Band gap and mean nearest-neighbour distance in a set of crystals that contain oxygen

Listed below are 9 crystals that contain oxygen together with their band gap and mean nearest-neighbour distance, as obtained from calculations with r2SCAN in VASP.

| crystal | structure | band gap (eV) | mean nearest-neighbour distance (Å) |
|---|---|---|---|
| CaSeO4 | I4_1/a | 4.3 | 1.79 |
| LuScTi2O7 | C2 | 4.1 | 1.89 |
| KAsCO | R3m | 3.3 | 1.75 |
| Mg2ZnO3 | P6_3/mmc | 2.8 | 2.01 |
| LiNbO3 | cubic perovskite | 2.1 | 2.13 |
| Sr2TaBiO6 | Pmm2 | 2.1 | 2.10 |
| TiSnO3 | cubic perovskite | 1.3 | 2.12 |
| VPO4 | Cmcm | 0.6 | 1.60 |
| CdCu2SiO4 | Pmn2_1 | 0.0 | 1.79 |

No clear relation between mean nearest-neighbour distance and band gap can be seen in this table. The band gap ranges from 0.0 eV for CdCu2SiO4 to 4.3 eV for CaSeO4.